These 9 crystals of three elements are listed with their effective hole masses, which we calculated with LDA in VASP. Before these calculations, the structures had been relaxed with r2SCAN. The mean atomic mass column comes from the formula alone, not from the calculations.

| crystal | hole mass (mₑ) | mean atomic mass (u) |
|---|---|---|
| Pb2SeS (P3m1) | 0.30 | 131 |
| ScNbO4 (P-4m2) | 1.32 | 34 |
| InAlN2 (P3m1) | 0.40 | 42 |
| ZrGeO4 (Pmn2_1) | 1.78 | 38 |
| Sr3Si2As4 (C2/c) | 0.35 | 69 |
| Cd8Te7Se (Pmm2) | 0.10 | 117 |
| YNbO4 (P-4m2) | 1.39 | 41 |
| ScCu3Se3 (R-3) | 0.26 | 68 |
| CaMgC4 (Cmmm) | 1.35 | 19 |

On the whole, the crystals with a higher mean atomic mass are the ones with a smaller effective hole mass. The trend fails for ZrGeO4 and CaMgC4. ZrGeO4 leads in mean atomic mass, 38 u to 19 u, and yet its effective hole mass of 1.78 mₑ is larger than the 1.35 mₑ of CaMgC4. Compare YNbO4 with ScNbO4 as well. The mean atomic mass is higher for YNbO4, 41 u against 34 u, yet the effective hole mass of YNbO4 is larger: 1.39 mₑ against 1.32 mₑ for ScNbO4. Split the table: the 3 crystals that contain oxygen average 1.50 mₑ in effective hole mass, the remaining ones 0.46 mₑ. ZrGeO4 has the largest effective hole mass in the table, 1.78 mₑ, while Cd8Te7Se has the smallest, 0.10 mₑ.